**Computed distance to the site's neighbours, substitution energy, gap between filled and empty levels and maximum atomic spin moment for a set of indium-doped crystals that contain oxygen**

The following table gathers calculated values of the distance to the site's neighbours, substitution energy, gap between filled and empty levels and maximum atomic spin moment for 6 indium-doped crystals that contain oxygen. All of them come from HSE06 calculations carried out in the unnamed code.

```
crystal    crystal structure                      defect  mean distance to neighbours (Å)  substitution energy (eV)  gap between filled and empty levels (eV)  max. spin moment of an atom (μB)
SrLu2O4                 Cmcm  In-doped, cell of 28 atoms                             2.63                     4.757                                      1.04                              0.19
Sr2SnO4                 Cmce  In-doped, cell of 28 atoms                             2.11                     3.093                                      0.35                              0.33
ZrO2                  P2_1/c  In-doped, cell of 48 atoms                             2.23                     8.653                                      1.93                              0.62
BaLa2PdO5             P4/mbm  In-doped, cell of 36 atoms                             2.04                     1.350                                      1.81                              0.71
Sc2Ge2O7                C2/m  In-doped, cell of 33 atoms                             2.01                     3.971                                      2.55                              0.73
Ta2O5                   C2/c  In-doped, cell of 28 atoms                             2.12                     9.382                                      1.94                              0.81
```

On the whole, the gap between filled and empty levels is larger in crystals whose maximum atomic spin moment is larger, although not in every case. The tendency breaks down for In-doped Sr2SnO4 and In-doped SrLu2O4: In-doped Sr2SnO4 has the larger maximum atomic spin moment of the two (0.33 μB against 0.19 μB), yet its gap between filled and empty levels (0.35 eV) is smaller than that of In-doped SrLu2O4 (1.04 eV). The maximum atomic spin moment spans a range from 0.19 μB for In-doped SrLu2O4 to 0.81 μB for In-doped Ta2O5. Defect energies are for neutral defects, with atoms exchanged with the pure elements.